### Calculated effective hole mass and mean nearest-neighbour distance for crystals that contain sulfur

Below are the effective hole mass and mean nearest-neighbour distance of 11 crystals that contain sulfur. Every value was computed with PBE+D3 using CP2K.

```json
[
  {"crystal": "Sb2S3", "structure": "Pnma", "hole mass (mₑ)": 0.9, "mean nearest-neighbour distance (Å)": 2.5720},
  {"crystal": "LiSbS2", "structure": "R-3m", "hole mass (mₑ)": 0.8, "mean nearest-neighbour distance (Å)": 2.7091},
  {"crystal": "Cd2SbPS6", "structure": "Cm", "hole mass (mₑ)": 0.8, "mean nearest-neighbour distance (Å)": 2.3148},
  {"crystal": "AlGa2InS6", "structure": "R3", "hole mass (mₑ)": 0.7, "mean nearest-neighbour distance (Å)": 2.4056},
  {"crystal": "Zn5SnS6", "structure": "P3m1", "hole mass (mₑ)": 0.6, "mean nearest-neighbour distance (Å)": 2.3657},
  {"crystal": "Al2SeS", "structure": "R3m", "hole mass (mₑ)": 0.5, "mean nearest-neighbour distance (Å)": 2.3899},
  {"crystal": "GaInS2", "structure": "R3m", "hole mass (mₑ)": 0.3, "mean nearest-neighbour distance (Å)": 2.4546},
  {"crystal": "LiCuS", "structure": "P6_3/mmc", "hole mass (mₑ)": 0.3, "mean nearest-neighbour distance (Å)": 2.4106},
  {"crystal": "NaTlSb2S4", "structure": "C2/m", "hole mass (mₑ)": 0.3, "mean nearest-neighbour distance (Å)": 2.7272},
  {"crystal": "Zn4TeSe2S", "structure": "P3m1", "hole mass (mₑ)": 0.3, "mean nearest-neighbour distance (Å)": 2.4371},
  {"crystal": "GaInSeS", "structure": "R3m", "hole mass (mₑ)": 0.2, "mean nearest-neighbour distance (Å)": 2.5180}
]
```

Sb2S3 has the largest effective hole mass in the table, at 0.9 mₑ, while GaInSeS has the smallest effective hole mass, at 0.2 mₑ. We see no consistent pattern between the mean nearest-neighbour distance and the effective hole mass among these entries. Of the crystals in the table, 4 contain antimony. Their mean effective hole mass is 0.7 mₑ, while that of the others is 0.4 mₑ.

It should be kept in mind that this sort of calculation does not establish whether the crystals can be made, and some are purely hypothetical.